The table below gives the net spin moment per atom outside the frozen 4f shells and formation energy of 12 crystals of space group I4_1/amd, all calculated with PBE in VASP 6.6.1.

| crystal | net moment per atom, without frozen 4f (μB) | formation energy (eV/atom) |
|---|---|---|
| TbFe8NiSi2 | 1.33 | -0.25 |
| ErCo9Ge2 | 0.84 | -0.16 |
| NdCo9Ge2 | 0.83 | -0.14 |
| HoCo9Si2 | 0.77 | -0.32 |
| NdMn9Si2 | 0.75 | -0.12 |
| SmNi9Pb2 | 0.00 | 0.03 |
| PrCr2Sb | 0.00 | 0.21 |
| TbNi9Si2 | 0.00 | -0.48 |
| HoNi9Si2 | 0.00 | -0.49 |
| Tm3Mn3B | 0.00 | 0.09 |
| TbAl2Ni9 | 0.00 | -0.39 |
| PrNi9Si2 | 0.00 | -0.46 |

I see no clear link between the formation energy and the net spin moment per atom outside the frozen 4f shells here. The mean formation energy is -0.35 eV/atom for the 6 crystals that contain silicon and -0.06 eV/atom for the remainder.